## Elastic constant C13, elastic constant C12 and mean nearest-neighbour distance of crystals of space group P-4m2

This table holds calculated elastic constant C13, elastic constant C12 and mean nearest-neighbour distance for 15 crystals of space group P-4m2. The method was PET-OMat-S, and the program UPET. Not all of these crystals are known to be obtainable. Such calculations cannot decide this, and some exist only in calculation.

| crystal | C13 (GPa) | C12 (GPa) | mean nearest-neighbour distance (Å) |
|---|---|---|---|
| NaZnCuTe2 | 27.08 | 20.48 | 2.765 |
| In2SbP | 34.90 | 17.76 | 2.685 |
| Ga2SbP | 37.06 | 17.32 | 2.498 |
| LuMgGa3In3 | 38.03 | 44.86 | 3.084 |
| Al3Sb2As | 39.57 | 21.54 | 2.606 |
| TiAl2GaSb4 | 40.58 | 23.06 | 2.704 |
| GeSnPbC | 47.68 | 38.19 | 2.441 |
| Y2MnFePb2 | 49.25 | 51.97 | 2.943 |
| HfSiGe2 | 67.86 | 34.67 | 2.490 |
| V3Zn3Ga2N2 | 70.49 | 161.81 | 2.186 |
| Mg3CdO4 | 95.72 | 47.66 | 2.028 |
| Fe3Co3Pt2 | 124.47 | 139.67 | 2.593 |
| Zn3Ni3AuPt | 136.99 | 137.92 | 2.648 |
| Hf4TiWSi2O16 | 141.82 | 254.35 | 1.822 |
| SnC3 | 158.48 | 104.18 | 1.806 |

A higher elastic constant C12 mostly goes together with a higher elastic constant C13 in this table. An exception is found in V3Zn3Ga2N2 and SnC3: the elastic constant C12 of V3Zn3Ga2N2 is higher (161.81 GPa against 104.18 GPa), but its elastic constant C13 of 70.49 GPa is lower than the 158.48 GPa of SnC3.